Calculated values of electron affinity, ionisation energy and band gap are given below for 14 films with (100) faces that contain selenium. All were obtained with HSE06@PBE using GPAW 26.7.0. Prior to these calculations, all structures were relaxed using PBEsol.

| crystal | crystal structure | film | electron affinity (eV) | ionisation energy (eV) | band gap (eV) |
|---|---|---|---|---|---|
| Zn2CdSeS2(100) | Imm2 | 5.9 Å | 3.539 | 6.5 | 2.916 |
| BiSbSe3(100) | Pnma | 5.8 Å | 4.195 | 5.6 | 1.393 |
| MgCdSe2(100) | Pmn2_1 | 8.5 Å | 3.746 | 6.6 | 2.872 |
| Pb5TeSe4(100) | C2/m | 12.6 Å | 3.796 | 4.9 | 1.098 |
| SnPb3Te2Se2(100) | C2/m | 14.4 Å | 3.510 | 4.1 | 0.616 |
| Zn2TeSe(100) | Pmn2_1 | 4.1 Å | 2.742 | 6.4 | 3.623 |
| Zn2HgSeS2(100) | Imm2 | 7.9 Å | 3.881 | 6.4 | 2.554 |
| Te8Se(100) | C2 | 14.8 Å | 3.994 | 4.9 | 0.903 |
| Sn2SeS(100) | Pmn2_1 | 8.2 Å | 3.912 | 5.4 | 1.537 |
| ZnCd2SeS2(100) | Imm2 | 8.1 Å | 3.870 | 6.6 | 2.728 |
| Ag2Se(100) | Cmcm | 4.6 Å | 3.489 | 6.2 | 2.752 |
| Ga2SeS(100) | Pmn2_1 | 7.5 Å | 4.184 | 6.3 | 2.073 |
| Zn2HgSe3(100) | Imm2 | 8.2 Å | 3.966 | 6.2 | 2.216 |
| Cd2HgSe2S(100) | Imm2 | 8.5 Å | 4.317 | 6.2 | 1.888 |

The band gap ranges from 0.616 eV for SnPb3Te2Se2(100) to 3.623 eV for Zn2TeSe(100). Where the ionisation energy is higher, the band gap is, as a rule, larger too.

Against this trend, the band gap of ZnCd2SeS2(100) (2.728 eV) is smaller than that of Zn2TeSe(100) (3.623 eV), even though the ionisation energy of ZnCd2SeS2(100) (6.6 eV) is higher than that of Zn2TeSe(100) (6.4 eV). For Zn2HgSeS2(100) relative to Ag2Se(100), too, the tendency is not observed. With 6.4 eV against 6.2 eV, the ionisation energy of Zn2HgSeS2(100) is higher, whereas its band gap of 2.554 eV is smaller than the value of 2.752 eV found for Ag2Se(100).